### Table of shear modulus, elastic constant C33 and mean nearest-neighbour distance for crystals of three elements

For 11 crystals of three elements, the shear modulus, elastic constant C33 and mean nearest-neighbour distance were calculated with PBEsol. The program used was SIESTA 5.4.2. The table below shows the results.

```
crystal    structure  shear modulus (GPa)  C33 (GPa)  mean nearest-neighbour distance (Å)
YInN2         P4/mmm               108.33     295.95                               2.3922
Hf2CdAg         P4mm                51.63     140.94                               2.9388
AlCuAg          P3m1                41.95     237.32                               2.6086
K2MgF4        I4/mmm                30.31     104.32                               2.1656
BaCd2As2       P-3m1                28.83      87.82                               2.8445
Li4BrCl3        R-3m                23.85      62.41                               2.5789
CdSnAs2        I-42d                23.19      76.35                               2.6456
La2Br3Cl3        P-6                17.95      66.02                               2.9963
Hg4SeS3         P3m1                17.42      93.38                               2.5679
MgCdS2          P3m1                16.37      82.12                               2.4829
Cd2TeS         I-42d                14.89      67.41                               2.5905
```

Among these crystals, the shear modulus ranges from 14.89 GPa for Cd2TeS to 108.33 GPa for YInN2. The elastic constant C33 and the shear modulus tend to rise together: a higher elastic constant C33 usually goes with a higher shear modulus. Compare MgCdS2 and Li4BrCl3. MgCdS2 has the higher elastic constant C33, 82.12 GPa against 62.41 GPa. Its shear modulus, however, is lower: 16.37 GPa against 23.85 GPa. If we take the 3 crystals that contain sulfur, their average shear modulus is 16.23 GPa. The remaining crystals average 40.76 GPa.